**Calculated defect formation energy and maximum shift of a host atom of carbon interstitials**

Listed below are 8 carbon interstitials together with their defect formation energy and maximum shift of a host atom, as calculated in UPET at the PET-OMat-S level.

| crystal | crystal structure | defect | defect formation energy (eV) | max. shift of a host atom (Å) |
|---|---|---|---|---|
| TaNbC | P2/m | C interstitial, cell of 25 atoms | -0.42 | 0.1 |
| Mn3Fe3Ge2 | Amm2 | C interstitial, cell of 33 atoms | -0.02 | 0.1 |
| Ti3Al8Mo | Imm2 | C interstitial, cell of 25 atoms | 0.12 | 0.2 |
| Ge | R-3 | C interstitial, cell of 33 atoms | 2.89 | 0.8 |
| ScAsSe | I4/mmm | C interstitial, cell of 31 atoms | 3.78 | 0.3 |
| CoNiSi4 | P4/mmm | C interstitial, cell of 25 atoms | 3.80 | 0.4 |
| SiC | R3m | C interstitial, cell of 41 atoms | 6.36 | 0.7 |
| C | P6_3/mmc | C interstitial, cell of 49 atoms | 9.76 | 0.7 |

The defect formation energy ranges from -0.42 eV for the C interstitial in TaNbC up to 9.76 eV for the C interstitial in C. There is a tendency, rather than a strict rule, for a higher defect formation energy to accompany a larger maximum shift of a host atom. Compare the C interstitial in CoNiSi4 with the C interstitial in Ge. The defect formation energy is 3.80 eV for the C interstitial in CoNiSi4 and 2.89 eV for the C interstitial in Ge, so the C interstitial in CoNiSi4 has the higher defect formation energy, but its maximum shift of a host atom is smaller: 0.4 Å against 0.8 Å. For the defects, which are neutral, the energies are quoted relative to exchanging atoms with the pure elements.